For 20 crystals of space group Fd-3m that contain oxygen, the table gives the density and volume per atom. These are calculated values, obtained with SevenNet-l3i5 in SevenNet.

| crystal | density (g/cm³) | volume per atom (Å³) |
|---|---|---|
| La2Zr2O7 | 5.88 | 14.685 |
| Mn2Sb2O7 | 5.99 | 11.730 |
| Lu2Zr2O7 | 7.48 | 13.011 |
| Sc2Si2O7 | 4.16 | 9.355 |
| Sc2Zr2O7 | 4.66 | 12.444 |
| Y2Mn2O7 | 5.22 | 11.555 |
| Ta2Cd2O7 | 7.98 | 13.222 |
| Ru2Bi2O7 | 8.65 | 12.774 |
| Ru3O4 | 7.49 | 11.627 |
| SiO2 | 1.92 | 17.293 |
| Sc2Sn2O7 | 5.46 | 12.143 |
| Cd2Re2O7 | 8.42 | 12.710 |
| Os2Bi2O7 | 10.59 | 12.983 |
| Nd2Ir2O7 | 9.08 | 13.053 |
| La2Mn2O7 | 5.91 | 12.758 |
| Cd2Os2O7 | 8.69 | 12.455 |
| Y2Zr2O7 | 5.26 | 13.557 |
| Y2Hf2O7 | 7.37 | 13.245 |
| CuO2 | 4.55 | 11.629 |
| LiReO4 | 4.93 | 14.450 |

The volume per atom ranges from 9.355 Å³ for Sc2Si2O7 up to 17.293 Å³ for SiO2. In this table, the volume per atom and the density show no clear relation to each other. To obtain the density, divide the mean atomic mass by the volume per atom. If the mass is in u and the volume in Å³, the factor 1.6605 converts the result to g/cm³. Although Sc2Zr2O7 and Cd2Os2O7 are nearly equal in volume per atom, at 12.444 Å³ and 12.455 Å³, they differ clearly in density, at 4.66 g/cm³ and 8.69 g/cm³.